Each row of the table is one of 6 crystals of space group I4/mmm. The lattice parameter b, density, mean nearest-neighbour distance and lattice parameter c are given for each. The calculations used HSE06 and were run in the unnamed plane-wave code.

| crystal | b (Å) | density (g/cm³) | mean nearest-neighbour distance (Å) | c (Å) |
|---|---|---|---|---|
| InTe | 4.4602 | 6.7 | 2.8553 | 12.0098 |
| La2NiSe4 | 6.7068 | 6.2 | 2.6335 | 15.4500 |
| La2NiS4 | 6.3972 | 5.1 | 2.5188 | 14.8132 |
| La2NiO4 | 5.4828 | 7.1 | 2.1263 | 12.4586 |
| Y2NiO4 | 5.3301 | 6.0 | 2.0267 | 11.7046 |
| Lu2NiO4 | 5.3024 | 9.7 | 2.0006 | 11.5157 |

Which crystal has the largest lattice parameter b? It is La2NiSe4, at 6.7068 Å. The smallest belongs to InTe, at 4.4602 Å. There is a trend here. As the lattice parameter b goes up, the lattice parameter c tends to go up too. Expect some exceptions.

The trend does not hold for every pair. Compare Y2NiO4 with InTe. The lattice parameter b of Y2NiO4 is 5.3301 Å, that of InTe is 4.4602 Å. But the lattice parameter c of Y2NiO4 is smaller, at 11.7046 Å against 12.0098 Å. In this table, 3 crystals contain lanthanum. Their mean lattice parameter b is 6.1956 Å. The remaining crystals average 5.0309 Å.